Calculations with HSE06 in the unnamed plane-wave code gave the distance to the site's neighbours, gap between filled and empty levels and change in volume per atom of the 9 point defects in crystals that contain lead in this table.

| crystal | crystal structure | defect | mean distance to neighbours (Å) | gap between filled and empty levels (eV) | change in volume (%) |
|---|---|---|---|---|---|
| PbTiO3 | P4mm | 8.33% V | 1.90 | 3.23 | 0.345 |
| Sn2PbTeSe2 | P2_1 | Bi-doped, cell of 24 atoms | 3.19 | 0.00 | 0.291 |
| Sn3PbTe4 | Cmmm | Cl-doped, cell of 32 atoms | 3.23 | 0.00 | -0.241 |
| MgPb5Se4S2 | C2/m | Sn-doped, cell of 48 atoms | 3.05 | 1.11 | -0.260 |
| Ti3PbO7 | P2_1/m | Ag-doped, cell of 44 atoms | 2.27 | 0.94 | -0.735 |
| Pb7Se2S5 | P-1 | Au-doped, cell of 28 atoms | 2.98 | 0.00 | -1.143 |
| Pb3O4 | Pbam | Sn-doped, cell of 28 atoms | 2.10 | 2.00 | -1.505 |
| PbS | rock salt | Mg-doped, cell of 32 atoms | 2.77 | 0.84 | -1.979 |
| HfPbO3 | R3c | Ag-doped, cell of 30 atoms | 2.67 | 0.96 | -3.344 |

For the 4 crystals that contain oxygen, the mean gap between filled and empty levels is 1.78 eV. For the rest it is 0.39 eV. Crystals with a larger distance to the site's neighbours mostly have a smaller gap between filled and empty levels. The tendency does not hold for Sn-doped MgPb5Se4S2 against Ag-doped Ti3PbO7. With a distance to the site's neighbours of 3.05 Å against 2.27 Å, Sn-doped MgPb5Se4S2 still has a gap between filled and empty levels of 1.11 eV, which is larger than the 0.94 eV of Ag-doped Ti3PbO7.